# Density and volume per atom of crystals that contain silicon

The table lists the density and volume per atom of 8 crystals that contain silicon, calculated with PBEsol in GPAW. The mean atomic mass is fixed by the formula of each crystal.

```
crystal       structure  density (g/cm³)  volume per atom (Å³)  mean atomic mass (u)
LuNi2Si2         I4/mmm              8.2                  14.1                    70
ZrTiTa2Si4         Pmm2              8.1                  15.7                    77
Zr4HfPd2WSi8         Cm              7.5                  16.0                    73
CoRuSi4          P4/mmm              5.5                  13.6                    45
Zr2TiMoSi8           P2              5.1                  14.9                    46
BaSi               Cmcm              4.5                  30.4                    83
Si6Ge5C            P3m1              3.8                  19.6                    45
Mg8Si3Sn          Pm-3m              2.5                  22.1                    33
```

Of all entries, BaSi has the largest volume per atom (30.4 Å³) and CoRuSi4 the smallest volume per atom (13.6 Å³). As a tendency, the density and the volume per atom move in opposite directions.

ZrTiTa2Si4 has a higher density than CoRuSi4, 8.1 g/cm³ against 5.5 g/cm³. Its volume per atom is nevertheless larger, 15.7 Å³ against 13.6 Å³. ZrTiTa2Si4 and CoRuSi4 differ in both volume per atom and mean atomic mass. ZrTiTa2Si4 has the larger volume per atom. Its mean atomic mass, 77 u against 45 u, is also larger. The mass difference is the larger effect, so ZrTiTa2Si4 is the denser crystal.